### Maximum shift of a host atom and maximum atomic spin moment for a set of point defects in crystals that contain aluminium

The table below lists the maximum shift of a host atom and maximum atomic spin moment of 16 point defects in crystals that contain aluminium. I calculate all values with PBE in the unnamed plane-wave code.

\begin{tabular}{lrrrr}
\hline
crystal & crystal structure & defect & max. shift of a host atom (Å) & max. spin moment of an atom (μB) \\
\hline
Al2CoCu & P4/mmm & Cu-on-Al antisite, cell of 32 atoms & 0.1 & 0.51 \\
NaAlO2 & R-3m & Al vacancy, cell of 51 atoms & 0.2 & 0.34 \\
La2AlFeO6 & R-3 & Fe-on-La antisite, cell of 40 atoms & 0.4 & 3.80 \\
AlCo & CsCl type & H interstitial, cell of 33 atoms & 0.1 & 0.06 \\
AlIn3P3N & Amm2 & In vacancy (next to 1 N), cell of 31 atoms & 0.8 & 0.39 \\
Al3In2Sb5 & R3m & Al vacancy (site 3 of 3), cell of 29 atoms & 0.7 & 0.08 \\
InAlN2 & P3m1 & N interstitial, +1.5\% biaxial strain in the (0001) plane, cell of 37 atoms & 0.7 & 0.26 \\
Al2Fe3Mo3C2 & P-4m2 & Al-on-Mo antisite (site 1 of 2), cell of 30 atoms & 0.1 & 1.76 \\
TiAl2Co3 & Pmma & Co-on-Al antisite (site 2 of 2), cell of 24 atoms & 0.1 & 1.61 \\
MnAlO3 & P-1 & O vacancy (site 3 of 3), cell of 29 atoms & 0.2 & 3.45 \\
AlCuSnO4 & Imma & Sn-on-Cu antisite, cell of 28 atoms & 0.1 & 0.00 \\
AlGaInN3 & Cm & Al vacancy (site 1 of 2), cell of 23 atoms & 0.4 & 0.60 \\
YAlO3 & R32 & Y interstitial, cell of 41 atoms & 1.2 & 0.12 \\
V3Al3C4O4 & Pm & O vacancy (next to 3 V), cell of 27 atoms & 0.1 & 1.01 \\
V2AlO4 & I4\_1/amd & Al-on-V antisite, cell of 28 atoms & 0.1 & 1.88 \\
AlInHgSe2S2 & C2 & Hg vacancy, cell of 34 atoms & 0.3 & 0.27 \\
\hline
\end{tabular}

In this table, the maximum shift of a host atom does not follow the maximum atomic spin moment in any clear way. Of all the crystals here, the Fe-on-La antisite in La2AlFeO6 comes out with the largest maximum atomic spin moment (3.80 μB), while the Sn-on-Cu antisite in AlCuSnO4 has the smallest (0.00 μB).